### Computed elastic constant C44, Poisson's ratio and Young's modulus of crystals of space group R-3m

The table below lists the elastic constant C44, Poisson's ratio and Young's modulus of 9 crystals of space group R-3m, calculated with MACE-MPA-0 in MACE.

| crystal | C44 (GPa) | Poisson's ratio | Young's modulus (GPa) |
|---|---|---|---|
| Al2NiAg | 31 | 0.3400 | 96.81 |
| LiTiO2 | 41 | 0.2838 | 143.27 |
| Cu4Pt | 50 | 0.3306 | 159.49 |
| ScAl3Cu2O8 | 56 | 0.3136 | 182.03 |
| Hf5B4N | 139 | 0.2705 | 247.41 |
| ZrVN2 | 108 | 0.3069 | 258.35 |
| YSc2AlN4 | 123 | 0.2365 | 297.05 |
| Ti2Co3Ir3 | 100 | 0.2859 | 300.86 |
| TaNb3C2N2 | 170 | 0.3492 | 307.36 |

- The highest Young's modulus in the table belonged to TaNb3C2N2, at 307.36 GPa, and the lowest to Al2NiAg, at 96.81 GPa.
- A higher elastic constant C44 mostly went together with a higher Young's modulus.
- Hf5B4N and Ti2Co3Ir3 went against this trend. Hf5B4N had the higher elastic constant C44 of the two (139 GPa against 100 GPa), yet its Young's modulus was lower: 247.41 GPa against 300.86 GPa.
- The 4 crystals that contain nitrogen had a mean Young's modulus of 277.54 GPa, the others one of 176.49 GPa.